# Calculated lattice parameter c, band gap and mean nearest-neighbour distance for crystals with the wurtzite structure

For 9 crystals with the wurtzite structure, the lattice parameter c, band gap and mean nearest-neighbour distance were calculated with r2SCAN+D4 using VASP, and the table gives the results.

| crystal | c (Å) | band gap (eV) | mean nearest-neighbour distance (Å) |
|---|---|---|---|
| AlN | 4.96 | 5.00 | 1.8821 |
| GaN | 5.18 | 2.37 | 1.9429 |
| GaP | 6.31 | 1.76 | 2.3489 |
| AlP | 6.33 | 2.29 | 2.3602 |
| AlAs | 6.57 | 2.12 | 2.4477 |
| InP | 6.82 | 1.17 | 2.5464 |
| GaSb | 7.10 | 0.43 | 2.6409 |
| CdSe | 7.06 | 1.11 | 2.6474 |
| MgTe | 7.42 | 3.21 | 2.7861 |

- The mean nearest-neighbour distance and the lattice parameter c mostly rise together across the table.
- CdSe and GaSb run against this tendency: CdSe has the larger mean nearest-neighbour distance (2.6474 Å against 2.6409 Å), yet its lattice parameter c is smaller, 7.06 Å against 7.10 Å.
- In the series AlN 1.8821 Å, AlP 2.3602 Å, AlAs 2.4477 Å, one element moves down a group, and the mean nearest-neighbour distance rises at each step.
- At 2.7861 Å, the mean nearest-neighbour distance of MgTe is the largest in the set, and at 1.8821 Å, that of AlN is the smallest.